Results on density, lattice parameter a and minimum direct gap for crystals with the half-Heusler structure that contain tin

For 7 crystals with the half-Heusler structure that contain tin, density, lattice parameter a and minimum direct gap were calculated with Quantum ESPRESSO 7.5 at the PBE level, and the results are collected below.

```
crystal  density (g/cm³)   a (Å)  minimum direct gap (eV)
TiNiSn             7.089  5.9539                      1.2
NbCoSn             8.468  5.9647                      1.3
ZrNiSn             7.676  6.1486                      0.9
TiPtSn             9.958  6.2251                      1.4
HfPtSn            12.554  6.3863                      1.9
ZrPtSn            10.200  6.4129                      1.6
ScAuSn             8.685  6.5094                      1.3
```

- At 1.9 eV, the minimum direct gap of HfPtSn is the largest in the set, while ZrNiSn comes lowest with 0.9 eV.
- Crystals with a higher density mostly have a larger minimum direct gap as well, though not in every case.
- For ZrNiSn and TiNiSn, things go the other way: ZrNiSn leads in density with 7.676 g/cm³ against 7.089 g/cm³, but its minimum direct gap is smaller, at 0.9 eV compared with 1.2 eV.
- The 3 crystals that contain platinum have a mean minimum direct gap of 1.6 eV, and the others one of 1.2 eV.